### Table of distance to the site's neighbours and change in volume per atom for point defects in crystals that contain germanium

Using GPAW 26.7.0 with PBEsol, I obtained the distance to the site's neighbours and change in volume per atom of 10 point defects in crystals that contain germanium, listed in the table below.

```
crystal    crystal structure                                                                defect  mean distance to neighbours (Å)  change in volume (%)
SiGe                    Pmma   Al-doped, −1.2% biaxial strain in the (100) plane, cell of 32 atoms                            2.430                 0.554
Si5Ge                   P2/m                                                                  5% B                            2.058                -3.950
SiGe2Sn                 Pmm2                                                               12.5% P                            2.526                 0.359
Si5Ge6Sn                P3m1                                            Bi-doped, cell of 48 atoms                            2.700                 1.969
MgGeN2                  P3m1                                            Sn-doped, cell of 36 atoms                            1.958                 1.693
GeSn                    Pmma                                                              12.5% In                            2.678                -0.593
CdCu2GeS4             Pmn2_1                                                              12.5% Br                            2.688                 5.174
Pt2SiGe                 Pmma                                                                25% Ga                            2.561                -0.617
SnGeSiC                  R3m                                             P-doped, cell of 28 atoms                            2.253                 3.742
GeTe                     R3m  Br-doped, +1.6% biaxial strain in the (0001) plane, cell of 32 atoms                            3.056                -1.556
```

Of the crystals in the table, CdCu2GeS4 with 12.5% Br has the largest change in volume per atom (5.174 %) and Si5Ge with 5% B the smallest (-3.950 %). Within this set, the distance to the site's neighbours and the change in volume per atom vary without any evident connection. GeSn with 12.5% In and CdCu2GeS4 with 12.5% Br have nearly the same distance to the site's neighbours (2.678 Å and 2.688 Å), but clearly different changes in volume per atom (-0.593 % and 5.174 %).